The table lists band gap, formation energy, mean nearest-neighbour distance and elastic constant C12 for 12 crystals that contain selenium. I calculated every value with PBE, running GPAW 26.7.0.

```
crystal     structure  band gap (eV)  formation energy (eV/atom)  mean nearest-neighbour distance (Å)  C12 (GPa)
SnPbSe2          R-3m            0.0                       -0.49                               3.0491      22.68
Pb3SeS2         P-3m1            0.4                       -0.55                               3.0210      27.03
Ge2TeSe          R-3m            0.3                       -0.14                               2.8829      20.13
Ge2SeS           R-3m            0.0                       -0.22                               2.7518      25.89
Mg3ZnSe4        Pm-3m            0.0                       -1.02                               2.7361      37.65
NaLiSc2Se4     P4/mmm            0.0                       -1.43                               2.6911      26.20
Y2MgSe4        spinel            1.3                       -1.73                               2.6907      43.17
CdSe           P3_221            0.0                       -0.52                               2.6755      18.77
Ca2GaCuSe4      I-42m            0.8                       -1.04                               2.5738      38.05
Zn2HgTeSe2       P3m1            0.0                       -0.47                               2.5367      32.14
AlCuSe2         I-42d            0.8                       -0.63                               2.4346      52.28
ZrPbSeO2       P4/mmm            1.0                       -1.85                               2.3936     102.65
```

ZrPbSeO2 has the highest elastic constant C12 in the table, at 102.65 GPa, and CdSe the lowest, at 18.77 GPa. Where the formation energy is higher, the elastic constant C12 tends to be lower. Ge2SeS doesn't follow this. Its formation energy is higher than that of CdSe (-0.22 eV/atom against -0.52 eV/atom), yet its elastic constant C12, 25.89 GPa, is higher than the 18.77 GPa of CdSe. AlCuSe2 and NaLiSc2Se4 are another exception: AlCuSe2 has the higher formation energy (-0.63 eV/atom against -1.43 eV/atom), yet its elastic constant C12 is higher than that of NaLiSc2Se4 (52.28 GPa against 26.20 GPa). One caveat: calculations like these can't show that every crystal here can be made, and some exist only on paper.